The following table summarises calculated net spin moment per atom and lattice parameter a for 13 crystals of space group P3m1, obtained with rVV10 in VASP 6.6.1.

\begin{tabular}{lrr}
\hline
crystal & net moment per atom (μB) & a (Å) \\
\hline
Mg2FeBr5Cl & 0.444 & 3.7982 \\
Cd2FeBr5Cl & 0.444 & 3.9290 \\
In3Co2Au3 & 0.366 & 3.9256 \\
Ti2MnSe2S4 & 0.328 & 3.4675 \\
HfVSe2S2 & 0.176 & 3.5778 \\
VRe3Se2S6 & 0.143 & 3.2822 \\
Ti3VSe2S6 & 0.071 & 3.3757 \\
Mn2PCl & 0.066 & 3.8995 \\
Re2SeS3 & 0.052 & 3.2649 \\
Mn2PBr & 0.050 & 3.9338 \\
TaReTeSe3 & 0.045 & 3.5324 \\
Ti3ReTeS7 & 0.020 & 3.3757 \\
Mn2PI & 0.012 & 4.0190 \\
\hline
\end{tabular}

Comparing the lattice parameter a with the net spin moment per atom across the table reveals no clear trend. For Mn2PCl 0.066 μB, Mn2PBr 0.050 μB, Mn2PI 0.012 μB, each step down the group of the varying element lowers the net spin moment per atom.

These calculations do not settle whether every crystal listed can be made, and some of them have so far existed only on paper.